Table of transverse speed of sound, maximum zone-centre phonon frequency without LO shift and Poisson's ratio, calculated with PET-MAD-S 1.6 in UPET, covering 11 crystals that contain tantalum. Mean atomic masses were taken from the formulae and are not outputs of the runs.

```
crystal	transverse speed of sound (km/s)	max. phonon at Γ, no LO shift (cm⁻¹)	mean atomic mass (u)	Poisson's ratio
TaWMoSi6 (Fmm2)	4.3	411.89	69.92	0.16
TaVS5 (P-1)	3.2	462.47	56.03	0.18
TaAlRu2 (P4/mmm)	3.2	352.73	102.52	0.26
Ta3WC4 (Pm-3m)	3.2	556.21	96.84	0.27
TaNb3WC5 (R3m)	3.6	614.91	70.36	0.29
Ta2WMo3 (Amm2)	2.5	216.93	138.93	0.30
Ti4TaW3C4 (Cm)	3.1	732.89	81.00	0.31
Ta2Cl (C2/m)	2.0	244.18	132.45	0.32
TaRe2Mo (P2/m)	2.1	199.79	162.33	0.33
Ta2S5 (I4/mmm)	2.5	522.92	74.60	0.34
Ta4InTe4Se4 (F-43m)	1.3	232.99	128.07	0.38
```

- The highest maximum zone-centre phonon frequency without LO shift in the table is that of Ti4TaW3C4 (732.89 cm⁻¹), the lowest that of TaRe2Mo (199.79 cm⁻¹).
- In crystals whose mean atomic mass is higher, the maximum zone-centre phonon frequency without LO shift is mostly lower.
- Ti4TaW3C4 goes against this: its mean atomic mass is higher than that of TaVS5 (81.00 u against 56.03 u), yet its maximum zone-centre phonon frequency without LO shift of 732.89 cm⁻¹ is higher than the 462.47 cm⁻¹ of TaVS5.
- Split by whether they contain carbon: 3 crystals do, with a mean maximum zone-centre phonon frequency without LO shift of 634.67 cm⁻¹, and the rest average 330.49 cm⁻¹.